Values of energy above the bulk and work function are given for 16 sheets that contain titanium. All were obtained from PBE+D3(BJ) calculations performed with VASP.

| crystal | form | energy above the bulk (J/m²) | work function (eV) |
|---|---|---|---|
| Ti5AlI2 | 2 layers | 0.443 | 3.8 |
| TiPS3 | 2 layers | 0.439 | 4.2 |
| HfTiTe10 | 2 layers | 0.399 | 4.5 |
| Ti2SeS2 | 2 layers | 0.432 | 4.6 |
| TiCrI6 | 2 layers | 0.282 | 4.7 |
| TiTe2 | single layer | 0.633 | 4.8 |
| ZrTiAs2Br2 | 2 layers | 0.487 | 4.9 |
| ZrTi2SnTe8 | single layer | 0.521 | 4.9 |
| TiTaSe2S2 | single layer | 0.553 | 5.0 |
| HfTiSe4 | 2 layers | 0.499 | 5.3 |
| TiSe2 | 4 layers | 0.606 | 5.3 |
| TiMoSe4 | 3 layers | 0.586 | 5.6 |
| TiSnSe3S | single layer | 0.374 | 5.6 |
| TiSnSe4 | 3 layers | 0.414 | 5.7 |
| TiWSe2S2 | single layer | 0.564 | 5.7 |
| TiSn2Se2S4 | single layer | 0.375 | 5.7 |

The energy above the bulk ranges from 0.282 J/m² for TiCrI6 to 0.633 J/m² for TiTe2. The energy above the bulk does not vary in any consistent way with the work function among these crystals.